## Calculated density and volume per atom of crystals that contain titanium

Table entries give the density and volume per atom for 10 crystals that contain titanium. These values come from PET-OMAD-S calculations carried out in UPET 0.3.1. Unlike the other columns, the mean atomic mass comes from the formula alone.

```
crystal            density (g/cm³)  volume per atom (Å³)  mean atomic mass (u)
TiTaWMo (Cmm2)               13.20                  16.0                   127
TiTaMo2 (Imm2)               10.98                  15.9                   105
TiZnRh2 (Heusler)             9.75                  13.6                    80
TiNiGe (Pnma)                 7.35                  13.5                    60
Ti3WSi8 (Amm2)                5.52                  13.8                    46
TiNbAlC (P-3m1)               5.34                  14.0                    45
Ba2SrTi3O9 (Amm2)             5.79                  12.4                    43
HfTi3O8 (C2/m)                5.76                  10.8                    38
CaTiO3 (Amm2)                 3.93                  11.5                    27
TiSi3O8 (P2/m)                4.26                   8.5                    22
```

The volume per atom ranges from 8.5 Å³ for TiSi3O8 to 16.0 Å³ for TiTaWMo. Crystals with a higher mean atomic mass tend to have a larger volume per atom as well. The tendency does not hold for TiZnRh2 and TiNbAlC. Of the two, TiZnRh2 has the higher mean atomic mass, at 80 u compared with 45 u. Its volume per atom, however, is smaller: 13.6 Å³ compared with 14.0 Å³. The 4 crystals that contain oxygen have a mean volume per atom of 10.8 Å³. For the others, the mean is 14.5 Å³.